We calculated the density, density of states near the Fermi level and volume per atom of 11 crystals that contain nitrogen. The method was LDA. The calculations ran in VASP 6.6.1. The mean atomic mass was not calculated. It is taken from the formula.

<table>
<tr><th>crystal</th><th>structure</th><th>density (g/cm³)</th><th>mean atomic mass (u)</th><th>DOS within 0.2 eV of the Fermi level (states/eV per atom)</th><th>volume per atom (Å³)</th></tr>
<tr><td>ZrWN2</td><td>Pmm2</td><td>11.680</td><td>76</td><td>0.08</td><td>10.8</td></tr>
<tr><td>Al2In2As3N</td><td>Pm</td><td>5.254</td><td>65</td><td>0.08</td><td>20.6</td></tr>
<tr><td>AlB3AsN3</td><td>P3m1</td><td>4.240</td><td>22</td><td>0.11</td><td>8.6</td></tr>
<tr><td>Zr2TiN3</td><td>I4/mmm</td><td>6.907</td><td>45</td><td>0.36</td><td>10.9</td></tr>
<tr><td>HfNb2CN2</td><td>I4/mmm</td><td>10.336</td><td>67</td><td>0.39</td><td>10.8</td></tr>
<tr><td>TiWN</td><td>P3m1</td><td>11.586</td><td>82</td><td>0.39</td><td>11.7</td></tr>
<tr><td>TiNb2N3</td><td>P-3m1</td><td>7.555</td><td>46</td><td>0.44</td><td>10.1</td></tr>
<tr><td>TiAl3N4</td><td>P-43m</td><td>3.586</td><td>23</td><td>0.48</td><td>10.7</td></tr>
<tr><td>TiVCN</td><td>P4/mmm</td><td>5.814</td><td>31</td><td>0.52</td><td>8.9</td></tr>
<tr><td>ZrV3N4</td><td>Pm-3m</td><td>6.699</td><td>38</td><td>0.81</td><td>9.3</td></tr>
<tr><td>Mn6ZnAgN2</td><td>P4/mmm</td><td>8.425</td><td>53</td><td>1.01</td><td>10.5</td></tr>
</table>

The largest volume per atom in the table belongs to Al2In2As3N, at 20.6 Å³. The smallest belongs to AlB3AsN3, at 8.6 Å³. Crystals with a higher mean atomic mass mostly have a larger volume per atom as well. The tendency does not hold for ZrWN2 and Al2In2As3N. The mean atomic mass of ZrWN2 is 76 u, that of Al2In2As3N is 65 u. The volume per atom of ZrWN2 is 10.8 Å³, that of Al2In2As3N is 20.6 Å³, so it is smaller for ZrWN2. Split the table into two groups. The 3 crystals that contain aluminium have a mean volume per atom of 13.3 Å³. The rest have a mean of 10.4 Å³.